**Work function and surface energy for a set of films with (010) faces**

Here we give the work function and surface energy of 11 films with (010) faces. The values come from r2SCAN calculations in the unnamed plane-wave code.

| crystal | crystal structure | film | work function (eV) | surface energy (J/m²) |
|---|---|---|---|---|
| CoPtSi2(010) | Pmc2_1 | 5.9 Å | 4.713 | 2.243 |
| Nb2VSn(010) | Ama2 | 11.0 Å | 4.515 | 2.125 |
| LaAs2(010) | P2_1/c | 6.8 Å | 4.247 | 0.681 |
| ThWB4(010) | Cmmm | 14.4 Å | 3.070 | 2.329 |
| HfTi2CN2(010) | Imm2 | 6.5 Å | 2.914 | 1.621 |
| Ti2SiGe(010) | C2/m | 3.6 Å | 3.848 | 1.677 |
| NbWO4(010) | Cmmm | 14.1 Å | 4.920 | 1.266 |
| PdPtSiGe(010) | Pmc2_1 | 12.2 Å | 4.280 | 1.613 |
| Al2Ru(010) | Fddd | 6.0 Å | 4.809 | 2.568 |
| PdSe2(010) | Pa-3 | 9.5 Å | 4.987 | 0.264 |
| TaW(010) | P2/m | 15.9 Å | 4.812 | 3.033 |

The surface energy ranges from 0.264 J/m² for PdSe2(010) to 3.033 J/m² for TaW(010). Knowing the surface energy of a crystal here does not tell us much about its work function. The surface energy is almost equal for HfTi2CN2(010) (1.621 J/m²) and PdPtSiGe(010) (1.613 J/m²). The work function is not: 2.914 eV for HfTi2CN2(010), 4.280 eV for PdPtSiGe(010).